With PBE in GPAW, the densities were calculated for 19 crystals that contain hydrogen. The results are listed in the table. The mean atomic mass was not calculated here. It is given by the chemical formula alone.

<table>
<tr><th>crystal</th><th>density (g/cm³)</th><th>mean atomic mass (u)</th></tr>
<tr><td>NaAsH6 (R-3m)</td><td>2.3</td><td>12.99</td></tr>
<tr><td>CaH2 (Pnma)</td><td>2.0</td><td>14.03</td></tr>
<tr><td>AlGa3H12 (R-3m)</td><td>2.0</td><td>15.52</td></tr>
<tr><td>TiH2 (I4/mmm)</td><td>3.8</td><td>16.63</td></tr>
<tr><td>SrMg2SnH8 (P-3m1)</td><td>2.2</td><td>21.92</td></tr>
<tr><td>SrCaH4 (Pmn2_1)</td><td>2.7</td><td>21.96</td></tr>
<tr><td>FeH2SeO5 (C2/c)</td><td>3.5</td><td>24.09</td></tr>
<tr><td>TiH (P4_2/mmc)</td><td>4.1</td><td>24.44</td></tr>
<tr><td>Zr3TiH8 (I4/mmm)</td><td>5.2</td><td>27.47</td></tr>
<tr><td>Ba3Na2SrLi2H12 (P-4m2)</td><td>3.5</td><td>28.58</td></tr>
<tr><td>Ba2NaLiH6 (Fm-3m)</td><td>3.7</td><td>31.06</td></tr>
<tr><td>MgFePbH6 (F-43m)</td><td>5.7</td><td>32.60</td></tr>
<tr><td>InH2F (P4/mmm)</td><td>3.6</td><td>33.96</td></tr>
<tr><td>CoSnH3 (Cmcm)</td><td>5.4</td><td>36.13</td></tr>
<tr><td>AlTlH4 (I4/mcm)</td><td>5.4</td><td>39.23</td></tr>
<tr><td>LaLuH6 (R-3m)</td><td>7.1</td><td>39.99</td></tr>
<tr><td>Sr2OsH6 (Fm-3m)</td><td>5.5</td><td>41.28</td></tr>
<tr><td>Ba4HCl4F3 (I-42m)</td><td>4.3</td><td>62.43</td></tr>
<tr><td>Rb2Pb2H5Br (P4/mmm)</td><td>4.6</td><td>67.03</td></tr>
</table>

The density and the mean atomic mass tend to rise together. A higher density is mostly found with a higher mean atomic mass. Against this tendency, the mean atomic mass of MgFePbH6 (32.60 u) is lower than that of Ba4HCl4F3 (62.43 u), although MgFePbH6 has a higher density (5.7 g/cm³ against 4.3 g/cm³). In Ba4HCl4F3, the atoms are heavier on average than in MgFePbH6. They also take up more room, with 24.1 Å³ per atom against 9.5 Å³. Because density is mean atomic mass divided by volume per atom, this larger volume makes Ba4HCl4F3 the less dense of the two. The same kind of deviation is also seen when Zr3TiH8 is compared with InH2F. A higher density is computed for Zr3TiH8 (5.2 g/cm³ against 3.6 g/cm³). Even so, a lower mean atomic mass is computed for Zr3TiH8 (27.47 u) than for InH2F (33.96 u). Why is InH2F less dense than Zr3TiH8 despite heavier atoms? The volume per atom is 15.6 Å³ for InH2F and 8.7 Å³ for Zr3TiH8. Density equals the mean atomic mass divided by this volume, so the larger volume of InH2F explains the result.